Lattice parameter c and mean nearest-neighbour distance, crystals with the rutile structure

The table lists lattice parameter c and mean nearest-neighbour distance for 15 crystals with the rutile structure. All values are calculated with LAK in VASP.

```
crystal	c (Å)	mean nearest-neighbour distance (Å)
MgH2	2.982	1.94
SiO2	2.672	1.76
HfO2	3.226	2.09
MgF2	3.039	1.97
IrO2	3.206	1.99
RuSe2	3.899	2.49
IrSe2	3.937	2.50
SbO2	3.380	2.14
RuO2	3.161	1.96
RuS2	3.690	2.36
SnO2	3.226	2.07
TaO2	2.885	2.01
PbO2	3.452	2.19
MoO2	3.226	2.02
TiO2	2.991	1.97
```

Mean nearest-neighbour distance ranges from 1.76 Å for SiO2 to 2.50 Å for IrSe2. Where mean nearest-neighbour distance is larger, lattice parameter c is mostly larger as well. TaO2 and RuO2 go against this. TaO2 has the larger mean nearest-neighbour distance (2.01 Å against 1.96 Å) but a smaller lattice parameter c (2.885 Å against 3.161 Å). Going down the group in RuO2 1.96 Å, RuS2 2.36 Å, RuSe2 2.49 Å, mean nearest-neighbour distance rises at every step.